# Computed work function and density of states near the Fermi level of films with (110) faces

For 10 films with (110) faces, the work function and density of states near the Fermi level were computed with CP2K using LDA. The values are collected in the table below. The crystal structures had been relaxed beforehand with PBEsol.

```
crystal         crystal structure                    film  work function (eV)  DOS within 0.2 eV of the Fermi level (states/eV per atom)
Mn2CdSi(110)               P4/mmm                   7.7 Å                4.53                                                        0.7
LaNi2SiGe(110)               I4mm                   4.1 Å                3.91                                                        0.8
TiAl(110)                    Pmmm                   9.5 Å                4.40                                                        1.1
GaIn(110)               CsCl type                   7.5 Å                4.28                                                        0.5
Al2Cu(110)           antifluorite                   8.1 Å                4.69                                                        0.5
ScP(110)                rock salt                   5.6 Å                4.47                                                        0.4
Ni2SiGe(110)                 Pmm2                   4.5 Å                4.88                                                        0.4
Zn2FeO3(110)                    –  9 Å, Fe at the surface                4.03                                                        0.4
Ti2AlMo(110)              Heusler                   4.4 Å                4.43                                                        1.6
MnGa(110)                  P4/mmm                   3.8 Å                4.50                                                        1.1
```

Of the crystals listed, Ni2SiGe(110) has the largest work function, at 4.88 eV, and LaNi2SiGe(110) the smallest, at 3.91 eV. The work function gives little indication of the density of states near the Fermi level here. The crystals ScP(110) and MnGa(110) have nearly the same work function (4.47 eV and 4.50 eV), yet they differ clearly in density of states near the Fermi level, with 0.4 states/eV per atom and 1.1 states/eV per atom.